The table lists 9 crystals of space group C2/m that contain oxygen with their band gaps, calculated with r2SCAN in VASP 6.6.1. Relaxation of the structures had been done with PBE in advance. The mean atomic mass is not a calculated result. It follows from the formula. It is not shown by these calculations that all of the crystals can be made. Some exist only on paper.

```
crystal     mean atomic mass (u)  band gap (eV)
Cr2AuRuO4                     58           0.00
Li5In3O4                      37           0.00
Ge2N2O                        38           1.01
Li2Al3CuO6                    21           2.68
Li2Al3AuO6                    32           2.72
Li2Al3AgO6                    25           2.99
Cd2P2O7                       36           3.45
Sc2Si2O7                      23           4.87
Li2CO3                        12           5.13
```

- A tendency is seen for the mean atomic mass to be lower in crystals whose band gap is larger.
- Cd2P2O7 and Li2Al3CuO6 run against this. Cd2P2O7 has the larger band gap (3.45 eV against 2.68 eV), but its mean atomic mass, 36 u, is higher than the 21 u of Li2Al3CuO6.
- In the series Li2Al3CuO6 2.68 eV, Li2Al3AgO6 2.99 eV, Li2Al3AuO6 2.72 eV, one element is replaced by the next one down its group, but the band gap does not change in one direction throughout.